**Calculated maximum gap near the Fermi level and substitution energy of antimony-doped crystals**

I ran PBE calculations in Quantum ESPRESSO for 8 antimony-doped crystals. The table gives the resulting maximum gap near the Fermi level and substitution energy for each of them.

| crystal | crystal structure | defect | max. gap near the Fermi level (eV) | substitution energy (eV) |
|---|---|---|---|---|
| S | P3_221 | Sb-doped, cell of 27 atoms | 0.89 | 0.45 |
| CdHg4TeSe4 | Imm2 | Sb-doped, cell of 30 atoms | 0.31 | 1.01 |
| Pb6Te5Se | C2/m | Sb-doped, cell of 24 atoms | 0.54 | 1.34 |
| HfSi2SnO8 | I-4m2 | Sb-doped, cell of 48 atoms | 1.23 | 1.58 |
| ScTaPb2O6 | Amm2 | Sb-doped, cell of 30 atoms | 2.51 | 1.82 |
| Mg5ZnO6 | P2/m | Sb-doped, cell of 48 atoms | 2.32 | 5.06 |
| Si3N4 | P6_3/m | Sb-doped, cell of 28 atoms | 1.81 | 6.92 |
| Be4TeO7 | F-43m | Sb-doped, cell of 48 atoms | 1.54 | 8.16 |

Of all entries, Sb-doped ScTaPb2O6 has the largest maximum gap near the Fermi level, at 2.51 eV, and Sb-doped CdHg4TeSe4 the smallest, at 0.31 eV. I see a tendency for maximum gap near the Fermi level and substitution energy to go up together, with some exceptions.

There are exceptions, such as Sb-doped ScTaPb2O6 and Sb-doped Be4TeO7: Sb-doped ScTaPb2O6 has the larger maximum gap near the Fermi level (2.51 eV against 1.54 eV), yet its substitution energy is lower (1.82 eV against 8.16 eV). A mean maximum gap near the Fermi level of 1.90 eV holds for the 4 crystals that contain oxygen, and one of 0.89 eV for all others. The defects are neutral, and their energies are given for atoms exchanged with the pure elements.